### Results for crystals of space group Fm-3m that contain cadmium: volume per atom, density and formation energy

This table holds calculated volume per atom, density and formation energy for 8 crystals of space group Fm-3m that contain cadmium. The calculations were done in UPET at the PET-OMAD-S level. Mind that the mean atomic mass is not calculated here. It is fixed by the chemical formula.

```
crystal,mean atomic mass (u),volume per atom (Å³),density (g/cm³),formation energy (eV/atom)
Na6CdCl8,36,23.556,2.51,-1.70
Li3Cd,33,17.695,3.13,-0.18
Na6CdBr8,59,27.722,3.55,-1.53
Na6CdI8,84,34.770,4.03,-1.24
Cs2CdPbCl6,80,31.582,4.20,-1.54
Cs2CdPbBr6,106,36.411,4.86,-1.38
Cd3WS6,71,22.756,5.21,0.15
Mg2CdWTe6,111,32.395,5.69,0.41
```

- The volume per atom ranges from 17.695 Å³ for Li3Cd to 36.411 Å³ for Cs2CdPbBr6.
- There is a tendency for the volume per atom to be larger when the mean atomic mass is higher.
- One exception is Cd3WS6. Its mean atomic mass is higher than that of Na6CdCl8 (71 u against 36 u), and still its volume per atom, at 22.756 Å³, is smaller than that of Na6CdCl8, at 23.556 Å³.
- The volume per atom rises throughout the series Na6CdCl8 23.556 Å³, Na6CdBr8 27.722 Å³, Na6CdI8 34.770 Å³, in which one element is taken from one row further down the same group each time.